## Films that contain antimony: ionisation energy, mean nearest-neighbour distance and minimum direct gap

This section collects ionisation energy, mean nearest-neighbour distance and minimum direct gap for 14 films that contain antimony. The values are results of r2SCAN calculations carried out with the unnamed code.

```
crystal                 crystal structure                    film  ionisation energy (eV)  mean nearest-neighbour distance (Å)  minimum direct gap (eV)
NaSb(001)                          P2_1/c                  11.0 Å                    3.57                                3.032                     1.20
ScPdSb(110)                  half-Heusler                   4.4 Å                    4.09                                2.583                     0.66
Al2Ga2In2Sb3As3(10-10)                  –  7 Å, Sb at the surface                    4.20                                2.531                     0.44
Ga2BiSb(11-20)                        R3m                   9.0 Å                    4.44                                2.672                     0.75
GaSb(110)                               –  9 Å, Sb at the surface                    4.62                                2.630                     1.30
BeSnSb2(110)                        I-42d                  10.7 Å                    4.74                                2.535                     0.38
GaInSb2(100)                       Pmn2_1                   8.9 Å                    4.78                                2.693                     1.12
Ga3InSb2As2(11-20)                   P3m1                  10.7 Å                    4.90                                2.527                     0.89
In5Sb3P2(110)                           –  12 Å, P at the surface                    5.01                                2.701                     0.48
Ga4Sb2AsP(11-20)                        –   8 Å, P at the surface                    5.02                                2.448                     1.24
CaMg2Sb2(10-11)                     P-3m1                   7.1 Å                    5.11                                2.815                     1.47
GaIn4Sb3As2(010)                       Cm                   4.4 Å                    5.12                                2.610                     1.71
In6SbAs2P3(10-10)                    P31m                   6.5 Å                    5.38                                2.570                     1.55
LaSbO4(010)                          Pbcn                  12.9 Å                    5.47                                2.027                     3.47
```

There is a general tendency for the minimum direct gap to be larger in crystals whose ionisation energy is higher. Against this trend, BeSnSb2(110) has a higher ionisation energy than NaSb(001) (4.74 eV versus 3.57 eV), and still the minimum direct gap of BeSnSb2(110) is smaller: 0.38 eV against 1.20 eV.